Table of net spin moments per atom for crystals that contain iron

We calculated the net spin moments per atom of 7 crystals that contain iron with SCAN, using VASP 6.6.1. The table collects the results. The crystal structures were relaxed beforehand with PBEsol, a different method from the one used here. Mean atomic mass is given for reference. It is determined by the formula, not computed.

```
crystal       structure  net moment per atom (μB)  mean atomic mass (u)
ZrFe2       cubic Laves                      1.11                  67.6
AlFe2       cubic Laves                      1.41                  46.2
MnFeCo             Cmme                      1.97                  56.6
Fe2SO              C2/m                      0.00                  39.9
Fe2PdRu          P4/mmm                      2.03                  79.8
MnFeCo3Ni3         P4mm                      1.68                  58.0
Fe2NiPtB4            Pm                      0.38                  51.1
```

The net spin moment per atom ranges from 0.00 μB for Fe2SO up to 2.03 μB for Fe2PdRu. Crystals with a higher mean atomic mass mostly have a larger net spin moment per atom too. MnFeCo and ZrFe2 are one counterexample. The mean atomic mass of ZrFe2 (67.6 u) is higher than that of MnFeCo (56.6 u), but the net spin moment per atom of ZrFe2 (1.11 μB) is smaller than that of MnFeCo (1.97 μB).